## Calculated Debye temperature and lattice parameter a of crystals with the bcc structure

Below are 7 crystals with the bcc structure with their Debye temperature and lattice parameter a. Each value was computed in GPAW at the r2SCAN level.

```
crystal  elastic Debye temperature (K)  a (Å)
Tl                               75.13   3.90
Ba                              107.95   5.08
Sb                              209.98   3.77
Ti                              215.08   3.26
W                               380.27   3.17
Fe                              434.64   2.87
Mo                              466.18   3.15
```

In most cases, where the Debye temperature is higher, the lattice parameter a is smaller. Ba goes against this. Its Debye temperature is higher than that of Tl (107.95 K against 75.13 K). Yet its lattice parameter a is larger (5.08 Å against 3.90 Å). Top of the range in Debye temperature: Mo, 466.18 K. Bottom: Tl, 75.13 K.